Using PBEsol in VASP, we calculated the lattice parameter a, band gap, minimum optical phonon frequency and maximum zone-centre phonon frequency without LO shift of 6 crystals of space group I4/mcm that contain selenium, and the results are collected in the table below.

```
crystal,a (Å),band gap (eV),min. optical phonon at Γ (cm⁻¹),"max. phonon at Γ, no LO shift (cm⁻¹)"
AlInSe2,7.6108,0.000,-108,232.23
SrSe2,6.3506,0.437,-34,258.66
GaTlSe2,7.9525,0.254,19,267.35
CsInSe2,8.5451,1.705,47,224.29
NaInSe2,7.6370,1.232,57,235.38
KInSe2,8.0252,1.667,63,228.52
```

The minimum optical phonon frequency and the band gap move together for most of these crystals, a higher minimum optical phonon frequency generally coming with a larger band gap. One pair that breaks the pattern is GaTlSe2 and SrSe2. Although GaTlSe2 has a higher minimum optical phonon frequency (19 cm⁻¹, compared with -34 cm⁻¹ for SrSe2), its band gap is smaller (0.254 eV, compared with 0.437 eV). CsInSe2 has the largest band gap in the table, 1.705 eV, and AlInSe2 the smallest band gap, 0.000 eV. A negative entry among the phonon frequencies below should be read as an imaginary frequency. Its presence means that this form of the structure is not stable.